## Lattice parameter a, lattice parameter b and minimum optical phonon frequency computed for crystals of space group P2_12_12

Using VASP 6.6.1 at the PBEsol level, we obtain the lattice parameter a, lattice parameter b and minimum optical phonon frequency for 7 crystals of space group P2_12_12. The table below summarizes them. The mean atomic mass does not come from the calculations. It follows directly from the formula.

\begin{tabular}{lrrrr}
\hline
crystal & mean atomic mass (u) & a (Å) & b (Å) & min. optical phonon at Γ (cm⁻¹) \\
\hline
SiGeO4 & 27.5 & 4.20 & 4.65 & 233.96 \\
SnSiO4 & 35.1 & 4.37 & 4.91 & 169.88 \\
NbAlO4 & 30.6 & 4.49 & 4.94 & 132.85 \\
HfTiO4 & 48.4 & 4.69 & 5.06 & 110.45 \\
HfGeO4 & 52.5 & 4.64 & 5.01 & 102.84 \\
NaAgH2O2 & 27.5 & 6.39 & 6.78 & 46.04 \\
ZrSiO4 & 30.6 & 4.50 & 4.93 & -103.10 \\
\hline
\end{tabular}

Among these crystals, SiGeO4 has the highest minimum optical phonon frequency, 233.96 cm⁻¹, and ZrSiO4 the lowest, −103.10 cm⁻¹. As a rule, though not without exception, the crystals with the larger lattice parameter a show the lower minimum optical phonon frequency. HfTiO4 and ZrSiO4 depart from the trend. With a lattice parameter a of 4.69 Å, HfTiO4 exceeds ZrSiO4 (4.50 Å), yet the minimum optical phonon frequency of HfTiO4, 110.45 cm⁻¹, is higher than that of ZrSiO4, −103.10 cm⁻¹.

In the table, a negative frequency denotes an imaginary one, and an imaginary frequency indicates that the structure is not stable in this form.